**Formation energy, minimum optical phonon frequency and band gap in crystals of space group F-43m that contain antimony**

The table lists the formation energy, minimum optical phonon frequency and band gap of 10 crystals of space group F-43m that contain antimony. All values were calculated with PBEsol in VASP.

```
crystal,formation energy (eV/atom),min. optical phonon at Γ (cm⁻¹),band gap (eV)
SrTaSbO6,-2.4613,-83,2.896
TaPbSbO6,-1.9666,-78,2.776
Li5SbO,-0.9206,-72,0.830
In2AuSb,0.0601,43,0.000
Cu2AuSb,0.1994,53,0.000
Li2AuSb,-0.5553,93,0.000
LiMgPdSb,-0.5967,100,0.000
CuAgPdSb,-0.0625,105,0.000
BaTaSbO6,-2.4524,127,2.561
Li2CuSb,-0.4350,131,0.462
```

- Of the crystals listed, 3 contain tantalum. Mean band gap: 2.744 eV. Mean for the remainder: 0.185 eV.
- There is a negative tendency. Where the formation energy is higher, the band gap is mostly smaller.
- Not every pair fits. For Li2CuSb the formation energy is -0.4350 eV/atom and the band gap is 0.462 eV. For LiMgPdSb they are -0.5967 eV/atom and 0.000 eV. The band gap of Li2CuSb is larger, although its formation energy is higher.

In this table a negative frequency stands for an imaginary one. An imaginary frequency means the structure is not stable in this form.